**Calculated Poisson's ratio and Young's modulus of crystals of space group P3m1 that contain germanium**

This exercise uses calculated data for 10 crystals of space group P3m1 that contain germanium. The table gives Poisson's ratio and Young's modulus, obtained with PET-OMAD-S in UPET 0.3.1. One column is not a calculated result. The mean atomic mass follows from the formula of each crystal.

| crystal | mean atomic mass (u) | Poisson's ratio | Young's modulus (GPa) |
|---|---|---|---|
| Zr2Si4Ge3C3 | 45.73 | 0.3813 | 75.62 |
| TiGeSnC | 62.80 | 0.3565 | 77.31 |
| WGeC2 | 70.12 | 0.3475 | 183.68 |
| Ru2SiGe | 75.71 | 0.3171 | 257.56 |
| ZrSi3Ge3C | 50.67 | 0.3139 | 103.75 |
| GeSn2Se2S | 83.34 | 0.3010 | 51.58 |
| TiMoSiGe | 61.13 | 0.3009 | 174.24 |
| SiGe4Sn | 72.89 | 0.2764 | 82.23 |
| Si4Ge3Pb2C3 | 65.06 | 0.2724 | 123.49 |
| Si4GeC | 32.83 | 0.2611 | 144.57 |

Sorting by the Poisson's ratio does not put the Young's modulus in any clear order. The two quantities appear unrelated here.